# Calculated values of minimum optical phonon frequency and maximum zone-centre phonon frequency without LO shift across crystals of space group P3m1 that contain chlorine

For 8 crystals of space group P3m1 that contain chlorine, the minimum optical phonon frequency and maximum zone-centre phonon frequency without LO shift were calculated with PBE+D3(BJ) using Quantum ESPRESSO 7.5, and the results are collected in the table below. Unlike the other columns, the mean atomic mass requires no calculation, as it is fixed by the formula.

```
crystal,mean atomic mass (u),min. optical phonon at Γ (cm⁻¹),"max. phonon at Γ, no LO shift (cm⁻¹)"
Zn2NCl,45.05,69.4,589.33
ZnCdNCl,56.81,58.6,592.71
ZnPbNCl,80.51,42.8,700.05
Zn2PCl,49.30,41.8,355.29
Ca2BrCl3,44.40,27.6,280.41
Mg2BrCl3,39.14,25.4,380.02
Zn2BrCl3,52.84,21.9,267.55
Bi2Te2ICl,139.25,20.1,176.21
```

There is a broad tendency for a higher minimum optical phonon frequency to go with a higher maximum zone-centre phonon frequency without LO shift. Zn2NCl and ZnPbNCl go against this tendency. Zn2NCl has the higher minimum optical phonon frequency (69.4 cm⁻¹ against 42.8 cm⁻¹), yet its maximum zone-centre phonon frequency without LO shift is lower (589.33 cm⁻¹ against 700.05 cm⁻¹). At 69.4 cm⁻¹, the minimum optical phonon frequency of Zn2NCl is the highest in the set. At the other end, Bi2Te2ICl has a minimum optical phonon frequency of 20.1 cm⁻¹.